### Calculated lattice parameter a, linear thermal expansion coefficient at 300 K and entropy at 298 K of crystals of the Cu3Au type

We calculate the lattice parameter a, linear thermal expansion coefficient at 300 K and entropy at 298 K of 13 crystals of the Cu3Au type with PBEsol, using VASP, and collect the results in the table below.

| crystal | a (Å) | linear thermal expansion at 300 K (×10⁻⁶/K) | entropy at 298 K (J/(K·mol of atoms)) |
|---|---|---|---|
| SnPb3 | 4.887 | 23.4 | 61 |
| Pt3Pb | 4.068 | 12.4 | 47 |
| Hf3Ti | 4.327 | 8.0 | 45 |
| Au3Pd | 4.028 | 12.7 | 43 |
| Pd3Pb | 4.038 | 13.0 | 41 |
| LiGa3 | 3.993 | 29.1 | 38 |
| Al3In | 4.209 | 26.7 | 37 |
| ZrTi3 | 4.159 | 8.5 | 37 |
| Ni3Pb | 3.750 | 13.8 | 35 |
| Ir3Ru | 3.815 | 6.2 | 33 |
| PdRh3 | 3.803 | 8.5 | 33 |
| CuMo3 | 3.854 | 7.0 | 31 |
| TiAl3 | 3.949 | 11.6 | 23 |

The lattice parameter a is largest for SnPb3, at 4.887 Å, and smallest for Ni3Pb, at 3.750 Å. The lattice parameter a and the entropy at 298 K tend to move together: where the lattice parameter a is larger, the entropy at 298 K is usually higher too. TiAl3 departs from this tendency. Its lattice parameter a is larger than that of Ni3Pb (3.949 Å against 3.750 Å), but its entropy at 298 K is lower (23 J/(K·mol of atoms) against 35 J/(K·mol of atoms)). The lattice parameter a rises steadily through the series Ni3Pb 3.750 Å, Pd3Pb 4.038 Å, Pt3Pb 4.068 Å, in which one element descends its group.